Crystals that contain zirconium: formation energy and minimum direct gap

Here are 19 crystals that contain zirconium. We calculated their formation energy and minimum direct gap with vdW-DF-C09, using SIESTA. The mean atomic mass is here for reference. It's fixed by the formula, not computed.

```
crystal	structure	mean atomic mass (u)	formation energy (eV/atom)	minimum direct gap (eV)
ZrHf2Se6	C2/m	102.45	-1.4065	0.5
ZrHf2Se5S	P3m1	97.24	-1.4723	1.0
ZrHfPb2O6	P4mm	78.01	-2.7796	2.3
ZrHf2S6	C2/m	71.17	-1.8534	0.9
PbZrO3	cubic perovskite	69.28	-2.7006	2.4
Ba2ZrPbO6	P4/mmm	66.91	-2.8063	1.4
ZrHfSeO3	Pmm2	66.11	-2.9769	1.0
SrZrSnPbO6	P4/mmm	60.07	-2.5812	1.9
ZrHfSO3	Pmm2	58.30	-3.1025	1.4
CaZrSnPbO6	F-43m	55.32	-2.4931	3.1
SrZrO2	R3m	52.71	-2.6727	0.7
Ba2ZrTiO6	Fm-3m	50.97	-3.6263	2.3
SrZr2SnO6	P4/mmm	48.48	-3.1305	2.8
SrZrO3	cubic perovskite	45.37	-3.5953	3.5
SrZrO3	I4/mcm	45.37	-3.6363	3.7
ZrNF	half-Heusler	41.41	-2.7049	3.7
ZrO2	P2_1/c	41.07	-3.7640	3.7
Zr2GeO6	C222	39.01	-2.7260	4.6
Zr2Al2O7	C2/m	31.67	-3.2069	3.4
```

For the formation energy, the two ends are ZrHf2Se6 at -1.4065 eV/atom and ZrO2 at -3.7640 eV/atom. Put the formation energy next to the mean atomic mass. Mostly, when one goes up, so does the other. The trend isn't perfect. Compare CaZrSnPbO6 with ZrHfPb2O6. Formation energy: -2.4931 eV/atom and -2.7796 eV/atom. Mean atomic mass: 55.32 u and 78.01 u. So CaZrSnPbO6 has the higher formation energy, but its mean atomic mass is lower. Now group them. Crystals that contain oxygen: 15 of them, mean formation energy -3.0532 eV/atom. All the others: mean formation energy -1.8593 eV/atom. ZrHfPb2O6 and Zr2GeO6 have nearly equal formation energies, -2.7796 eV/atom and -2.7260 eV/atom. Their mean atomic masses differ clearly, 78.01 u and 39.01 u. These results say nothing about whether the crystals can be made. Some of them have only been proposed on paper.